Using GPAW with r2SCAN, we obtained the band gap and net spin moment per atom of 17 crystals that contain oxygen, listed in the table below.

\begin{tabular}{lrr}
\hline
crystal & band gap (eV) & net moment per atom (μB) \\
\hline
Sr4TiRuO8 (Cmmm) & 0.0 & 0.143 \\
BaCaCoWO6 (F-43m) & 0.0 & 0.300 \\
BaSrHfVO6 (F-43m) & 0.0 & 0.100 \\
BaMn3O4 (Cmmm) & 0.0 & 1.413 \\
Sr3HfMn2O9 (P4/mmm) & 0.0 & 0.000 \\
BaHfFe2O6 (P4/mmm) & 0.0 & 0.799 \\
CrO2 (P4\_2/mnm) & 0.0 & 0.667 \\
Al2CuO4 (spinel) & 0.0 & 0.143 \\
NiBiO3 (R3m) & 0.0 & 0.200 \\
TiV2WO8 (P2) & 0.2 & 0.333 \\
Ti2TaVO8 (Cm) & 0.6 & 0.167 \\
ZrTi2VO8 (Cm) & 0.9 & 0.083 \\
CaFeBrO2 (C2/m) & 0.9 & 1.000 \\
Na2VO3 (Cmc2\_1) & 0.9 & 0.167 \\
Mg3FeSi2O8 (Pmc2\_1) & 1.2 & 0.286 \\
Cr4CdCoO8 (F-43m) & 1.7 & 1.071 \\
ZrFePbBiO6 (Imm2) & 1.7 & 0.500 \\
\hline
\end{tabular}

Of all entries, BaMn3O4 has the largest net spin moment per atom, 1.413 μB, and Sr3HfMn2O9 the smallest, 0.000 μB. Sorting the crystals by net spin moment per atom gives no recognizable pattern in the band gap. Among the 3 crystals that contain strontium, the net spin moment per atom averages 0.081 μB. Outside this group the average is 0.509 μB.